### Films with (11-20) faces: mean nearest-neighbour distance and surface energy

Here 13 films with (11-20) faces are compared by their mean nearest-neighbour distance and surface energy, each value calculated with EAM as implemented in LAMMPS 22 Jul 2025.

```
crystal          crystal structure   film  mean nearest-neighbour distance (Å)  surface energy (J/m²)
FeCoNi(11-20)                 P3m1  8.0 Å                               2.4174                   1.74
FeNi(11-20)                WC type  4.9 Å                               2.4306                   1.82
FeCo2Ni4(11-20)               R-3m  3.7 Å                               2.4529                   2.10
FeCo(11-20)                   R-3m  6.4 Å                               2.4652                   2.02
CoCu2(11-20)             CdI2 type  5.0 Å                               2.4664                   1.89
AlNi(11-20)                   R-3m  4.1 Å                               2.4870                   1.81
CoNiPd(11-20)                 P3m1  6.6 Å                               2.4897                   1.87
AlCoCu(11-20)                 P3m1  6.7 Å                               2.5206                   1.61
NiAg(11-20)                WC type  5.4 Å                               2.5245                   1.21
CoAg(11-20)                   R-3m  5.3 Å                               2.5393                   1.34
TiAl4(11-20)                  R-3m  5.9 Å                               2.6911                   0.99
Al7Cu(11-20)                  R-3m  4.3 Å                               2.7130                   1.20
AgAu(11-20)                WC type  7.3 Å                               2.7472                   1.13
```

Next, set surface energy against mean nearest-neighbour distance. On the whole, the crystals with a higher surface energy are those with a smaller mean nearest-neighbour distance. CoCu2(11-20) runs against this trend. Its surface energy is higher than that of FeCoNi(11-20) (1.89 J/m² against 1.74 J/m²), yet its mean nearest-neighbour distance is larger (2.4664 Å against 2.4174 Å). The 3 crystals that contain silver have a mean surface energy of 1.23 J/m². The others average 1.71 J/m².